We calculated the maximum zone-centre phonon frequency without LO shift and density of 18 crystals of space group P4/nmm with PBE, using GPAW. The results are summarized in the table.

```
crystal,"max. phonon at Γ, no LO shift (cm⁻¹)",density (g/cm³)
SnClF,277,4.7
WMoSi4,436,7.9
SrAgSeBr,164,5.5
NaAlSi,394,2.1
SrAgSeCl,241,5.2
MnGeSn,201,7.2
MoSiAs,436,7.1
PtSi,376,12.5
NaAuTe,144,7.4
BaClF,268,4.4
TiBrCl,221,4.0
PdIrGe,271,12.8
PbClF,274,6.9
RbCuTe,114,5.1
NaLiTe,352,3.4
SrAgOF,360,6.0
ZrSiO,493,5.6
CsNaTe,178,3.4
```

There is no clear connection between the maximum zone-centre phonon frequency without LO shift and the density of these crystals. Taking only the 4 crystals that contain sodium, the density averages 4.1 g/cm³. The remaining crystals average 6.8 g/cm³.

Not all of these crystals have necessarily been made. Calculations like these cannot tell, and some exist only on paper.